## Calculated volume per atom, minimum optical phonon frequency, minimum direct gap and density of crystals of three elements

For 6 crystals of three elements we calculated the volume per atom, minimum optical phonon frequency, minimum direct gap and density with BLYP+D3(BJ) in SIESTA. The values are set out in the following table.

```
crystal	structure	volume per atom (Å³)	min. optical phonon at Γ (cm⁻¹)	minimum direct gap (eV)	density (g/cm³)
Mg2PI	R-3m	22.86	38	1.428	3.7
Ba2PI	R-3m	39.76	61	1.566	4.5
NaNO2	Imm2	12.87	152	2.490	2.2
KNaH2	P4/mmm	16.98	84	2.853	1.6
Ga4Se3S	R3m	23.82	32	0.541	4.8
Ag3PS4	I-42m	21.72	-35	1.381	4.6
```

There is a general tendency for the minimum optical phonon frequency to be higher where the minimum direct gap is larger. This does not hold for every pair. KNaH2 has the larger minimum direct gap (2.853 eV against 2.490 eV for NaNO2), yet its minimum optical phonon frequency is lower: 84 cm⁻¹ against 152 cm⁻¹. For the 3 entries that contain phosphorus, the mean minimum optical phonon frequency is 21 cm⁻¹. The remaining entries have a mean of 89 cm⁻¹. Where the table gives a phonon frequency below zero, this is an imaginary frequency, and the structure cannot be regarded as stable in this form.